Properties of crystals that contain indium: volume per atom, density and formation energy

The table lists the volume per atom, density and formation energy of 12 crystals that contain indium, as calculated with LDA in CP2K. No calculation is involved in the mean atomic mass, which is fixed by the formula. Densities calculated with LDA are usually slightly too high, since the volumes come out slightly smaller than measured.

| crystal | structure | mean atomic mass (u) | volume per atom (Å³) | density (g/cm³) | formation energy (eV/atom) |
|---|---|---|---|---|---|
| GaInSb2 | Ima2 | 107 | 30.743 | 5.780 | -0.11 |
| Al3InO6 | R-3 | 29 | 9.873 | 4.907 | -2.85 |
| GaIn2As3 | I-4m2 | 87 | 25.776 | 5.627 | -0.23 |
| AlInB2N4 | P-4m2 | 27 | 8.787 | 5.184 | -0.83 |
| In3AsPN | P3m1 | 77 | 22.288 | 5.766 | -0.03 |
| InSe | Pnnm | 97 | 24.711 | 6.511 | -0.49 |
| ScIn2N3 | P3m1 | 53 | 14.757 | 5.938 | -0.80 |
| Al2InSbP2 | P3m1 | 59 | 23.980 | 4.068 | -0.29 |
| GaInGe2Se5 | P3m1 | 81 | 21.980 | 6.083 | -0.35 |
| AlIn2AsN2 | Cm | 60 | 17.057 | 5.834 | -0.34 |
| AlGaIn2As4 | P-4m2 | 78 | 24.801 | 5.239 | -0.29 |
| GaIn3Sb2As2 | Pmm2 | 101 | 29.185 | 5.743 | -0.14 |

The formation energy ranges from -2.85 eV/atom for Al3InO6 to -0.03 eV/atom for In3AsPN. Where the formation energy is higher, the volume per atom is usually larger too. Not all crystals follow this pattern. For In3AsPN, the formation energy is -0.03 eV/atom and thus higher than the -0.23 eV/atom of GaIn2As3, while the volume per atom of In3AsPN (22.288 Å³) is smaller than that of GaIn2As3 (25.776 Å³).